Listed below are 13 sulfur vacancies with their defect formation energy and maximum gap near the Fermi level, as obtained from PBE calculations in CP2K 2026.2.

| crystal | crystal structure | defect | defect formation energy (eV) | max. gap near the Fermi level (eV) |
|---|---|---|---|---|
| BiSb3Te3S3 | – | S vacancy (next to 1 Bi and 2 Sb), sheet, cell of 19 atoms | 1.219 | 0.46 |
| Zn4TeSeS2 | R3m | S vacancy (site 2 of 2), cell of 31 atoms | 3.492 | 0.47 |
| Hf3TeS5 | – | S vacancy (site 4 of 5), sheet, cell of 26 atoms | 3.889 | 0.77 |
| SrCaTeS | R3m | S vacancy, cell of 27 atoms | 4.761 | 0.86 |
| WMoS4 | – | S vacancy (next to 2 Mo and 1 W), sheet, cell of 35 atoms | 2.881 | 1.01 |
| SiGe3S8 | C2 | S vacancy (site 1 of 4), cell of 23 atoms | 1.266 | 1.03 |
| Cd3SeS2 | P3m1 | S vacancy (site 2 of 2), cell of 23 atoms | 2.574 | 1.07 |
| ZnCdSeS | Pmm2 | S vacancy, cell of 31 atoms | 2.690 | 1.40 |
| Zn5CdS6 | P3m1 | S vacancy (site 4 of 6), cell of 35 atoms | 3.589 | 1.43 |
| ZnGa4HgS8 | C2 | S vacancy (site 2 of 4), cell of 27 atoms | 2.553 | 1.54 |
| KS | P-62m | S vacancy (site 2 of 2), cell of 35 atoms | 1.098 | 1.54 |
| HfS2 | – | S vacancy, sheet, cell of 35 atoms | 3.703 | 1.60 |
| Mg2Zn3S5 | R3m | S vacancy (site 5 of 5), cell of 29 atoms | 3.742 | 1.83 |

The largest maximum gap near the Fermi level in the table belongs to the S vacancy in Mg2Zn3S5 (1.83 eV), the smallest maximum gap near the Fermi level to the S vacancy in BiSb3Te3S3 (0.46 eV). Between maximum gap near the Fermi level and defect formation energy there is no evident correlation here.